**Distance to the site's neighbours and change in volume per atom of point defects in crystals that contain carbon**

This section reports the distance to the site's neighbours and change in volume per atom of 12 point defects in crystals that contain carbon. The values were computed at the PBEsol level using VASP.

```
crystal    crystal structure                                                                defect  mean distance to neighbours (Å)  change in volume (%)
HfC                   I4/mmm                        6.25% N, +1% biaxial strain in the (001) plane                             2.32                 -0.17
Zr2HfCN2                P3m1                                                                 25% S                             2.64                  7.56
Hf4CN3                  R-3m                                                               8.33% B                             2.28                  1.20
HfNbCN                  P3m1                                                               11.1% W                             2.18                 -0.50
NbW2CN2                P-6m2  Ta-doped, −2.4% biaxial strain in the (0001) plane, cell of 24 atoms                             2.18                  0.01
TiSi4C5                  R3m                                                               6.67% N                             1.94                 -0.62
SiSnC2                 P-4m2                                                               12.5% N                             2.06                 -0.49
Si3C                     R3m                                            Mg-doped, cell of 28 atoms                             2.25                  2.71
HfTiSi2C4               P3m1                                            In-doped, cell of 32 atoms                             2.20                  2.86
HfWC                    P3m1                                             N-doped, cell of 27 atoms                             2.18                 -0.32
SnC                   P6_3mc                                            Fe-doped, cell of 32 atoms                             1.94                 -2.08
Si7C                      R3                                            Sb-doped, cell of 32 atoms                             2.19                  2.09
```

A mean distance to the site's neighbours of 2.30 Å is found for the 6 crystals that contain hafnium. The rest of the table gives a mean of 2.09 Å. In general, the change in volume per atom rises with the distance to the site's neighbours, though not in every case. The tendency does not hold for HfC with 6.25% N and In-doped HfTiSi2C4: HfC with 6.25% N has the larger distance to the site's neighbours, 2.32 Å against 2.20 Å, but a smaller change in volume per atom, -0.17 % against 2.86 %.